Calculated electron affinity, ionisation energy, band gap and surface energy of films with (010) faces

This table contains 12 films with (010) faces. Their electron affinity, ionisation energy, band gap and surface energy were computed in VASP 6.6.1 with PBEsol.

| crystal | crystal structure | film | electron affinity (eV) | ionisation energy (eV) | band gap (eV) | surface energy (J/m²) |
|---|---|---|---|---|---|---|
| AlGaInAs3(010) | Imm2 | 10.3 Å | 4.33 | 4.980 | 0.6 | 0.675 |
| ZnCdHg4Se6(010) | Cm | 19.2 Å | 5.13 | 5.391 | 0.3 | 0.206 |
| Ga3InAs4(010) | Cm | 4.1 Å | 3.75 | 5.465 | 1.7 | 0.476 |
| Cd3HgTe4(010) | Cm | 4.6 Å | 3.41 | 5.470 | 2.1 | 0.196 |
| CsRbSiI5Br(010) | Imm2 | 11.9 Å | 5.19 | 5.530 | 0.3 | 0.088 |
| CdBiS2Br(010) | C2/m | 8.0 Å | 4.28 | 6.151 | 1.9 | 0.338 |
| MgCd2S3(010) | Imm2 | 18.4 Å | 4.43 | 6.312 | 1.9 | 0.448 |
| ScAl2InO6(010) | P2_1/c | 7.7 Å | 3.95 | 6.312 | 2.4 | 1.217 |
| LiBO2(010) | P2_1/c | 8.7 Å | 1.16 | 6.420 | 5.3 | 0.614 |
| NbAlO4(010) | P2_12_12 | 7.4 Å | 4.14 | 6.462 | 2.3 | 1.345 |
| SnSiO4(010) | P2_12_12 | 4.9 Å | 5.18 | 8.135 | 3.0 | 0.844 |
| SnO2(010) | Pbca | 4.8 Å | 5.88 | 8.264 | 2.4 | 1.146 |

Crystals with a larger band gap tend to have a higher ionisation energy as well. Against the trend, a larger band gap is found for LiBO2(010) than for SnO2(010) (5.3 eV and 2.4 eV), whereas the ionisation energy of LiBO2(010) is lower: 6.420 eV, compared with 8.264 eV.

A deviation of the same kind is observed for Ga3InAs4(010) relative to CsRbSiI5Br(010). The band gap of Ga3InAs4(010) is larger, at 1.7 eV against 0.3 eV, but a lower ionisation energy is obtained for it (5.465 eV against 5.530 eV). For SnO2(010) an ionisation energy of 8.264 eV was obtained, the highest in the set, and for AlGaInAs3(010) one of 4.980 eV, the lowest.